## Crystals of space group R3c: band gaps

Calculations with PBEsol in SIESTA 5.4.2 gave the band gaps listed here for 11 crystals of space group R3c. The crystal structures were relaxed beforehand with PBE. The mean atomic mass is not a calculated result but follows from the formula.

| crystal | mean atomic mass (u) | band gap (eV) |
|---|---|---|
| MgSiO3 | 20.1 | 4.9 |
| ScAlO3 | 24.0 | 4.6 |
| MgZrO3 | 32.7 | 4.6 |
| YScO3 | 36.4 | 4.5 |
| YGaO3 | 41.3 | 3.3 |
| HfZnO3 | 58.4 | 3.5 |
| ScBiO3 | 60.4 | 3.0 |
| LuYO3 | 62.4 | 4.2 |
| GaBiO3 | 65.3 | 2.8 |
| AlGaSe3 | 66.7 | 0.0 |
| RuBiO3 | 71.6 | 0.0 |

Where the band gap is larger, the mean atomic mass is mostly lower. Compare LuYO3 and YGaO3: the band gap is 4.2 eV for LuYO3 and 3.3 eV for YGaO3, while the mean atomic mass is 62.4 u and 41.3 u. So the crystal with the larger band gap here has the higher mean atomic mass. Averaged over the 3 crystals that contain bismuth, the band gap is 1.9 eV. For the rest it is 3.7 eV.